Densities of states near the Fermi level of crystals of space group P6_3mc

Values of densities of states near the Fermi level for 14 crystals of space group P6_3mc follow. They were calculated with PBEsol in Quantum ESPRESSO. The mean atomic mass is not calculated but follows from the formula.

```
crystal  DOS within 0.2 eV of the Fermi level (states/eV per atom)  mean atomic mass (u)
LiAlPCl                                                       0.41                    25
TiC                                                           0.12                    30
NbSiC2                                                        0.42                    36
MoSiC2                                                        0.35                    37
TiAlMoC                                                       0.43                    46
WSiC2                                                         0.46                    59
SrReO3                                                        0.44                    64
BaReO3                                                        0.47                    74
TiSn                                                          1.03                    83
HfTiMoC                                                       1.15                    84
MgTlGe                                                        0.44                   100
NbSn                                                          1.37                   106
ZnTlGe                                                        0.42                   114
TaSn                                                          0.98                   150
```

Where the mean atomic mass is higher, the density of states near the Fermi level is mostly higher as well. ZnTlGe is an exception: its mean atomic mass is higher than that of BaReO3 (114 u against 74 u), yet its density of states near the Fermi level is lower (0.42 states/eV per atom against 0.47 states/eV per atom).